Table of density of states near the Fermi level and work function for films that contain chlorine

This table gives calculated density of states near the Fermi level and work function for 7 films that contain chlorine. The calculations used PBEsol and were run in VASP 6.6.1.

\begin{tabular}{lrrrr}
\hline
crystal & crystal structure & film & DOS within 0.2 eV of the Fermi level (states/eV per atom) & work function (eV) \\
\hline
Rb2SbCl6(111) & Fm-3m & 17.5 Å & 0.36 & 5.21 \\
LuScPCl(11-20) & R3m & 3.8 Å & 0.69 & 3.11 \\
CsRbSbCl6(111) & – & 12 Å, Cs at the surface & 0.38 & 5.04 \\
RbNaSbCl6(111) & – & 12 Å, Na at the surface & 0.37 & 5.86 \\
Ti2NCl(10-10) & P-3m1 & 7.9 Å & 0.58 & 4.64 \\
K2MoCl6(111) & Fm-3m & 11.2 Å & 0.61 & 5.13 \\
RbKSbCl6(111) & – & 12 Å, K at the surface & 0.37 & 5.41 \\
\hline
\end{tabular}

A larger work function tends to go with a lower density of states near the Fermi level, although the relation is not strict. Against this tendency, the density of states near the Fermi level of RbNaSbCl6(111) is higher than that of Rb2SbCl6(111), 0.37 states/eV per atom as opposed to 0.36 states/eV per atom, even though RbNaSbCl6(111) has the larger work function of the two (5.86 eV as opposed to 5.21 eV). The 4 crystals that contain antimony have a mean work function of 5.38 eV, compared with 4.29 eV for the rest.